**Band gaps in crystals of space group Cmc2_1 that contain nitrogen**

Using GPAW and the PBE method, we computed the band gaps for 18 crystals of space group Cmc2_1 that contain nitrogen, and the table gathers them in one place. The crystal structures used here had been relaxed beforehand with a different method, PBEsol. The mean atomic mass in the table is not a result of the calculations. It follows directly from the chemical formula.

```
crystal   mean atomic mass (u)  band gap (eV)
AlGaInN3                 42.26          1.463
Ti2SeN2                  40.54          0.893
Ti2SN2                   31.16          1.391
LiGe2N3                  32.37          3.020
NaGe2N3                  35.05          2.607
Si2N2O                   20.04          5.186
AlIn2N3                  49.77          1.001
Ti2N2O                   27.95          2.166
Al2InN3                  35.13          2.305
InB2N3                   29.74          2.638
YAl2N3                   30.82          2.284
Al2GaN3                  27.62          3.469
YGa2N3                   45.06          2.569
TaNb2N5                  54.60          0.901
ScIn2N3                  52.77          1.594
GaIn2N3                  56.90          0.385
Ge2N2O                   37.85          2.878
Ga3As2N                  62.17          0.765
```

As a rule of thumb, the mean atomic mass runs against the band gap here. A crystal whose band gap is larger mostly has a mean atomic mass that is lower. Compare YGa2N3 and Ti2SN2: the band gap is larger for YGa2N3 (2.569 eV, against 1.391 eV), while the mean atomic mass is higher (45.06 u, against 31.16 u). If we separate the 3 crystals that contain oxygen from the rest, the mean band gap comes to 3.410 eV for that group and 1.819 eV for the others.